### Results for crystals that contain antimony: Fermi velocity and density of states near the Fermi level

For 8 crystals that contain antimony we compute the Fermi velocity and density of states near the Fermi level with PBEsol in GPAW with local orbitals. The table gives the values.

| crystal | structure | mean Fermi velocity (×10⁵ m/s) | DOS within 0.2 eV of the Fermi level (states/eV per atom) |
|---|---|---|---|
| Fe2SbTe | P-6m2 | 3.356 | 0.811 |
| AlSb | P6_3/mmc | 5.689 | 0.586 |
| AlInSbAs | R3m | 8.046 | 0.438 |
| InAuPdSb | P3m1 | 8.645 | 0.347 |
| In2SbAs | Cm | 8.875 | 0.412 |
| CdAgSb | half-Heusler | 9.191 | 0.309 |
| InAgAuSb | P3m1 | 9.745 | 0.331 |
| InCuAuSb | P3m1 | 10.183 | 0.305 |

Among the crystals, InCuAuSb reaches the highest Fermi velocity with 10.183 ×10⁵ m/s, while Fe2SbTe shows the lowest Fermi velocity with 3.356 ×10⁵ m/s. The density of states near the Fermi level and the Fermi velocity tend to run in opposite directions: where the density of states near the Fermi level is higher, the Fermi velocity is usually lower.

A comparison of In2SbAs and InAuPdSb runs against this tendency. In2SbAs has the higher density of states near the Fermi level of the two (0.412 states/eV per atom against 0.347 states/eV per atom), while its Fermi velocity (8.875 ×10⁵ m/s) is higher than that of InAuPdSb (8.645 ×10⁵ m/s). The mean Fermi velocity is 9.099 ×10⁵ m/s among the 5 crystals that contain indium and 6.079 ×10⁵ m/s among the others.